The values of distance to the site's neighbours and change in volume per atom below were calculated, not measured. They cover 10 point defects in crystals that contain silicon and were obtained with PET-OMat-S in UPET.

| crystal | crystal structure | defect | mean distance to neighbours (Å) | change in volume (%) |
|---|---|---|---|---|
| Co2NiSi6 | P-3m1 | 16.7% Ge | 2.5970 | 3.5 |
| CrCoSi2 | P2_1 | 6.25% Sn | 2.7140 | 2.9 |
| YSi2 | P6/mmm | 12.5% Ge | 2.4801 | 2.8 |
| HfSiC2 | R3m | Y-doped, +2.25% biaxial strain in the (0001) plane, cell of 28 atoms | 2.3069 | 1.1 |
| CdSiP2 | I-42d | Ga-doped, cell of 32 atoms | 2.3617 | 1.0 |
| Ta5Si3 | P6_3/mcm | Sc-doped, cell of 32 atoms | 2.6606 | 0.4 |
| Si5Ge3Sn2 | R3m | 6.67% Mn | 2.4763 | 0.4 |
| ZrTiSi4 | F222 | Sc-doped, cell of 36 atoms | 2.7706 | -0.2 |
| ScNiSi | Pnma | 25% Hf | 2.9781 | -0.5 |
| TiSi4C5 | R3m | P-doped, cell of 40 atoms | 1.8539 | -0.6 |

ScNiSi with 25% Hf has the largest distance to the site's neighbours in the table, at 2.9781 Å. P-doped TiSi4C5 has the smallest, at 1.8539 Å. In these data, the distance to the site's neighbours does not follow the change in volume per atom in any clear way.